The lattice parameter a, linear thermal expansion coefficient at 300 K and bulk modulus given here for 13 crystals of space group P-43m that contain tellurium were calculated, with PET-OMAD-S as the method and UPET as the code.

| crystal | a (Å) | linear thermal expansion at 300 K (×10⁻⁶/K) | bulk modulus (GPa) |
|---|---|---|---|
| Zn4TeO3 | 4.9243 | 9.00 | 103.24 |
| Be4TeS3 | 5.0431 | 6.83 | 80.88 |
| Zn4Te3O | 5.6898 | 8.96 | 62.42 |
| ZnBe3Te4 | 5.7336 | 7.16 | 55.39 |
| Zn4TeSe3 | 5.7484 | 7.76 | 58.34 |
| Zn4Te3Se | 5.9670 | 7.92 | 51.49 |
| Cd4TeS3 | 5.9929 | 4.57 | 53.08 |
| MgZn3Te4 | 6.1660 | 6.65 | 44.59 |
| Zn3CdTe4 | 6.1801 | 8.20 | 47.36 |
| Mg3ZnTe4 | 6.3463 | 5.33 | 37.38 |
| ZnCd3Te4 | 6.3877 | 9.08 | 42.29 |
| Cd4Te3Se | 6.3937 | 3.52 | 43.06 |
| MgCd3Te4 | 6.4807 | 5.63 | 38.46 |

Zn4TeO3 has the highest bulk modulus in the table, 103.24 GPa, and Mg3ZnTe4 the lowest, 37.38 GPa. As a rule, the bulk modulus tends to be lower where the lattice parameter a is larger. Compare Cd4Te3Se and Mg3ZnTe4: Cd4Te3Se has a larger lattice parameter a, 6.3937 Å against 6.3463 Å, and still its bulk modulus of 43.06 GPa is higher than the 37.38 GPa of Mg3ZnTe4. Averaged over the 3 crystals that contain magnesium, the bulk modulus is 40.14 GPa. For the rest it is 59.76 GPa.